We now look at 8 crystals of space group Pmma that contain oxygen. Their band gap and lattice parameter a, as given below, come from PBE calculations carried out in CP2K 2026.2.

| crystal | band gap (eV) | a (Å) |
|---|---|---|
| CrWO6 | 0.000 | 7.1907 |
| WSeO6 | 0.000 | 7.4268 |
| HfWO5 | 0.257 | 7.4085 |
| LaTiNO2 | 0.801 | 5.6566 |
| TiSnO4 | 2.572 | 6.1093 |
| BaSrZr2O6 | 3.122 | 5.9719 |
| TiSiO4 | 3.204 | 5.4822 |
| Sr2ZrHfO6 | 3.706 | 8.2273 |

For the 3 crystals that contain tungsten, the mean band gap comes to 0.086 eV. The remaining crystals average 2.681 eV. If we compare the band gap with the lattice parameter a, no consistent pattern appears for these crystals.

With PBE, calculated band gaps usually fall short of measured ones.